Here the calculated electron affinity, surface energy, mean nearest-neighbour distance and minimum direct gap are shown for 7 films with (11-20) faces that contain selenium. The values come from LDA calculations carried out in Quantum ESPRESSO 7.5.

```
crystal	crystal structure	film	electron affinity (eV)	surface energy (J/m²)	mean nearest-neighbour distance (Å)	minimum direct gap (eV)
Pb2TeSe(11-20)	R-3m	8.8 Å	4.123	0.426	2.8775	0.838
Cd2TeSe(11-20)	P3m1	6.6 Å	4.139	0.345	2.6101	1.635
ZnHgTeSe(11-20)	R3m	8.5 Å	4.343	0.204	2.5035	1.062
MgHgSe2(11-20)	P3m1	4.3 Å	4.038	0.359	2.5014	2.066
CdHgSeS(11-20)	P3m1	6.3 Å	4.517	0.371	2.4916	1.417
ZnCdSe2(11-20)	R3m	4.1 Å	3.903	0.378	2.3947	2.015
Zn5Se2S3(11-20)	R3m	5.7 Å	3.770	0.593	2.2786	2.331
```

The mean nearest-neighbour distance ranges from 2.2786 Å for Zn5Se2S3(11-20) to 2.8775 Å for Pb2TeSe(11-20). The mean nearest-neighbour distance mostly runs against the minimum direct gap, so that a larger minimum direct gap tends to come with a smaller mean nearest-neighbour distance. ZnHgTeSe(11-20) and Cd2TeSe(11-20) are one counterexample. The minimum direct gap of Cd2TeSe(11-20) (1.635 eV) is larger than that of ZnHgTeSe(11-20) (1.062 eV), but the mean nearest-neighbour distance of Cd2TeSe(11-20) (2.6101 Å) is larger than that of ZnHgTeSe(11-20) (2.5035 Å).